Films that contain cadmium: electron affinity, ionisation energy, band gap and surface energy

The table below lists the electron affinity, ionisation energy, band gap and surface energy of 7 films that contain cadmium, all calculated with PBEsol in the unnamed plane-wave code.

| crystal | crystal structure | film | electron affinity (eV) | ionisation energy (eV) | band gap (eV) | surface energy (J/m²) |
|---|---|---|---|---|---|---|
| MgCdO2(10-10) | R-3m | 3.6 Å | 4.468 | 4.990 | 0.52 | 1.438 |
| Cd2As3I(001) | C2/c | 7.8 Å | 4.397 | 4.780 | 0.38 | 0.522 |
| ZnCd2Hg3Te3S3(010) | Cm | 6.5 Å | 4.358 | 5.341 | 0.98 | 0.263 |
| Cd2H2BrClO2(11-20) | P3m1 | 7.4 Å | 4.257 | 7.067 | 2.81 | 0.338 |
| CdHClO(11-20) | P6_3mc | 9.1 Å | 4.116 | 7.033 | 2.92 | 0.418 |
| Zn4CdTeSe4(010) | Imm2 | 4.1 Å | 3.463 | 5.006 | 1.54 | 0.309 |
| MgCdTe2(11-20) | P3m1 | 4.6 Å | 3.203 | 5.814 | 2.61 | 0.268 |

The ionisation energy and the band gap mostly rise together here. Not every pair fits. ZnCd2Hg3Te3S3(010) has an ionisation energy of 5.341 eV and Zn4CdTeSe4(010) one of 5.006 eV, so the ionisation energy of ZnCd2Hg3Te3S3(010) is higher, but the band gap of ZnCd2Hg3Te3S3(010) is smaller: 0.98 eV, compared with 1.54 eV for Zn4CdTeSe4(010). Of the crystals in the table, CdHClO(11-20) has the largest band gap, at 2.92 eV, and Cd2As3I(001) has the smallest band gap, at 0.38 eV.